# Crystals that contain germanium: static permittivity, band gap and maximum zone-centre phonon frequency without LO shift

Unnamed-code calculations at the r2SCAN level provide the static permittivity, band gap and maximum zone-centre phonon frequency without LO shift listed here for 10 crystals that contain germanium.

```
crystal      structure  static relative permittivity  band gap (eV)  max. phonon at Γ, no LO shift (cm⁻¹)
TiGeO4            Cmmm                            56          1.712                                 826.4
Si7GeC8             Pm                            10          2.373                                 915.2
GeO2            rutile                            13          2.514                                 855.1
Ge3N4            Fd-3m                            15          2.686                                 853.2
GeO2              Pbca                            12          2.928                                 851.6
Cs4HfGeCl12       R-3m                             5          3.030                                 325.0
Si5GeN8           R-3m                            13          3.052                                 954.9
Sr2SiGeN4          I-4                            14          4.005                                 860.8
Mg2SiGeN4           Pc                             8          4.058                                 894.1
Hf3GeO8          P-43m                            20          4.896                                 760.9
```

- The highest static permittivity in the table belongs to TiGeO4 (56), the lowest to Cs4HfGeCl12 (5).
- Maximum zone-centre phonon frequency without LO shift shows no clear dependence on static permittivity here.
- A mean static permittivity of 25 is found for the 4 crystals that contain oxygen, against 11 for the others.